Crystals that contain molybdenum: band gap, effective electron mass and effective hole mass

Listed are 7 crystals that contain molybdenum with their band gap, effective electron mass and effective hole mass, all computed at the r2SCAN level in the unnamed code. Before these calculations, each structure was relaxed with r2SCAN+rVV10.

| crystal | structure | band gap (eV) | electron mass (mₑ) | hole mass (mₑ) |
|---|---|---|---|---|
| ZnMoO4 | C2/c | 2.970 | 3.955 | 1.4 |
| MoO3 | P2_1/m | 2.330 | 1.069 | 1.7 |
| W3MoS8 | P-6m2 | 0.955 | 0.658 | 0.7 |
| Mo4TeS7 | Cm | 0.714 | 0.617 | 0.9 |
| Mo4Te3S5 | Cm | 0.702 | 0.727 | 1.1 |
| W3MoO8 | P-6m2 | 0.408 | 0.631 | 0.5 |
| WMo3Te6Se2 | P3m1 | 0.366 | 0.784 | 0.7 |

Crystals with a larger effective hole mass mostly have a larger band gap. Mo4Te3S5 is an exception: its effective hole mass is larger than that of W3MoS8 (1.1 mₑ against 0.7 mₑ), yet its band gap is smaller (0.702 eV against 0.955 eV). The band gap is largest for ZnMoO4 and smallest for WMo3Te6Se2, at 2.970 eV and 0.366 eV.